Calculated substitution energy and density of states near the Fermi level of tin-doped crystals

Each of the 15 tin-doped crystals in the table was calculated with r2SCAN using the unnamed plane-wave code, and the columns give their substitution energy and density of states near the Fermi level.

```
crystal     crystal structure                      defect  substitution energy (eV)  DOS within 0.4 eV of the Fermi level (states/eV per atom)
Ta2NbC3                 P-3m1  Sn-doped, cell of 24 atoms                     5.794                                                       0.32
Ti2NbN3                I4/mmm  Sn-doped, cell of 30 atoms                     5.149                                                       0.43
WMo3N4                     Cm  Sn-doped, cell of 32 atoms                     4.150                                                       0.35
AlNi                CsCl type  Sn-doped, cell of 32 atoms                     3.769                                                       0.36
TiPt3              Cu3Au type  Sn-doped, cell of 32 atoms                     2.118                                                       0.89
AlP                 NiAs type  Sn-doped, cell of 72 atoms                     1.705                                                       0.15
Hf5Si3               P6_3/mcm  Sn-doped, cell of 48 atoms                     1.272                                                       0.46
NiPdSi                  P-62m  Sn-doped, cell of 27 atoms                     1.112                                                       0.23
ThRu2Ge2               I4/mmm  Sn-doped, cell of 25 atoms                     1.065                                                       0.45
Ti3VSi2Ge2               Pmmm  Sn-doped, cell of 32 atoms                     1.029                                                       0.60
In2SbP                    R3m  Sn-doped, cell of 28 atoms                     0.927                                                       0.14
Al7Si                  P4/mmm  Sn-doped, cell of 64 atoms                     0.603                                                       0.39
Ga2AsN                    R3m  Sn-doped, cell of 28 atoms                     0.431                                                       0.13
RhGe                    P2_13  Sn-doped, cell of 32 atoms                     0.252                                                       0.28
Zr3AlIn2               P4/mmm  Sn-doped, cell of 24 atoms                     0.022                                                       0.60
```

The substitution energy does not follow the density of states near the Fermi level in any recognisable way here. Of the crystals listed, Sn-doped Ta2NbC3 has the highest substitution energy, 5.794 eV, and Sn-doped Zr3AlIn2 the lowest, 0.022 eV.

The defect energies refer to atoms exchanged with the pure elements, and the defects themselves are neutral.